For 19 crystals of space group Pmm2, the maximum zone-centre phonon frequency without LO shift, minimum optical phonon frequency and mean nearest-neighbour distance were calculated with PET-OMat-S in UPET 0.3.1. The values are collected in the following table.

| crystal | max. phonon at Γ, no LO shift (cm⁻¹) | min. optical phonon at Γ (cm⁻¹) | mean nearest-neighbour distance (Å) |
|---|---|---|---|
| V2SiSnH2 | 1497.5 | −237 | 2.08 |
| V2SnPbH2 | 1140.6 | 83 | 2.21 |
| CrMoO6 | 1012.9 | −400 | 1.73 |
| Y2ScBN4 | 991.4 | −579 | 1.94 |
| MoTeO6 | 847.6 | −276 | 1.86 |
| KScHf2O6 | 754.2 | 19 | 2.11 |
| HfW3C2N2 | 706.1 | −130 | 2.14 |
| Hf2MoGeO8 | 694.8 | −123 | 2.02 |
| TiNbAl2Co4 | 404.1 | 131 | 2.50 |
| TaGaCd2P4 | 389.4 | 40 | 2.42 |
| Na4Fe4As3P | 366.8 | 93 | 2.52 |
| Na4Co4As3P | 358.5 | 86 | 2.50 |
| Sr2Au2SiGe | 289.3 | 59 | 2.79 |
| Co3Ni3Cu2 | 288.7 | 113 | 2.47 |
| MnFe2CoNi8 | 282.2 | 111 | 2.48 |
| Cu5AgPtRu | 235.5 | 19 | 2.57 |
| Ni2Pt2WMo3 | 234.2 | 89 | 2.69 |
| Ru12WMo3 | 213.7 | 84 | 2.69 |
| Cu4Ag3Rh | 212.8 | 86 | 2.64 |

With 131 cm⁻¹, the minimum optical phonon frequency of TiNbAl2Co4 is the highest in the table. That of Y2ScBN4, −579 cm⁻¹, is the lowest. The minimum optical phonon frequency and the mean nearest-neighbour distance tend to rise together: where the minimum optical phonon frequency is higher, the mean nearest-neighbour distance is mostly larger too. One counterexample is Co3Ni3Cu2, whose minimum optical phonon frequency of 113 cm⁻¹ is higher than that of Sr2Au2SiGe (59 cm⁻¹). Its mean nearest-neighbour distance of 2.47 Å is nevertheless smaller than the 2.79 Å found for Sr2Au2SiGe. A further exception is TiNbAl2Co4 against Ru12WMo3: its minimum optical phonon frequency is higher (131 cm⁻¹ against 84 cm⁻¹), yet its mean nearest-neighbour distance is smaller (2.50 Å against 2.69 Å). Averaged over the 4 crystals that contain oxygen, the minimum optical phonon frequency is −195 cm⁻¹. For the remaining crystals the mean is 3 cm⁻¹. The mean nearest-neighbour distance of V2SnPbH2 is 2.21 Å and that of Ru12WMo3 is 2.69 Å, a clear difference, even though their minimum optical phonon frequency is nearly equal at 83 cm⁻¹ and 84 cm⁻¹.

Following common practice, the table gives imaginary phonon frequencies as negative numbers, and their presence means the structure is not stable in this form.